# Calculated values of volume per atom and band gap, crystals that contain aluminium

The table lists the volume per atom and band gap of 14 crystals that contain aluminium, calculated with PBEsol+D3 in GPAW 26.7.0.

```
crystal                    volume per atom (Å³)  band gap (eV)
Al3InO6 (R3)                               9.44          3.733
LaAlO3 (cubic perovskite)                 10.67          3.442
AlInO3 (R3c)                              10.15          2.513
AlGa2N3 (Cm)                              11.27          2.478
AlGa3P4 (P-43m)                           20.30          1.502
Al3GaP4 (P-43m)                           20.26          1.487
Al2GaP3 (P3m1)                            20.27          1.413
AlGa2P3 (Cm)                              20.30          1.401
AlGa3As2P2 (Cm)                           21.42          1.255
Al2SeS (P-3m1)                            22.49          1.039
AlGa2As3 (I-4m2)                          22.63          0.920
Al2GaSb3 (P3m1)                           28.50          0.616
GaAlSb2 (P-4m2)                           28.43          0.476
AlIn2As3 (I-4m2)                          25.72          0.398
```

The band gap mostly decreases as the volume per atom increases, with some exceptions. The tendency does not hold for Al2GaSb3 and AlIn2As3. Although Al2GaSb3 has a larger volume per atom (28.50 Å³ against 25.72 Å³), its band gap is larger (0.616 eV against 0.398 eV).